### Crystals that contain tin: band gaps

VASP was used with r2SCAN+rVV10 to calculate the band gaps of the 14 crystals that contain tin tabulated below. The calculations use structures previously relaxed with a different method, PBE. Mean atomic mass depends only on the formula, so it is listed as given rather than computed.

```
crystal        structure  band gap (eV)  mean atomic mass (u)
TaSn               P-3m1           0.00                   150
Ge3Sn4              C2/m           0.00                    99
Cu2AuSn            F-43m           0.00                   111
Zr4Hf3Sn            Pmm2           0.00                   127
Zr2HfNi3Sn3         Imm2           0.53                    99
WSnS4                I-4           0.84                    72
SnC          zinc blende           0.86                    65
Cd2SiSnN4             Pc           0.91                    53
Zr5SnN8            F-43m           1.32                    49
ZnCdSn2O6             R3           1.66                    51
TiSnPb2O6           Amm2           2.13                    68
SnO2              P3_221           2.27                    50
ZrSnPb2O6           P4mm           2.63                    72
ZrHfSnO6            P3m1           2.97                    54
```

In most cases, the entries with a larger band gap are those with a lower mean atomic mass. ZrSnPb2O6 and Cd2SiSnN4 go against this tendency. The band gap of ZrSnPb2O6 is larger (2.63 eV compared with 0.91 eV), but its mean atomic mass, at 72 u, is higher than the 53 u of Cd2SiSnN4. A further case is ZrHfSnO6, whose band gap (2.97 eV) is larger than that of Zr5SnN8 (1.32 eV) but whose mean atomic mass (54 u) is higher than that of Zr5SnN8 (49 u). Taking only the 5 crystals that contain oxygen, the mean band gap comes to 2.33 eV. The other crystals give a mean of 0.50 eV.

These calculations do not show whether all of these crystals can be made, and some of them exist only on paper.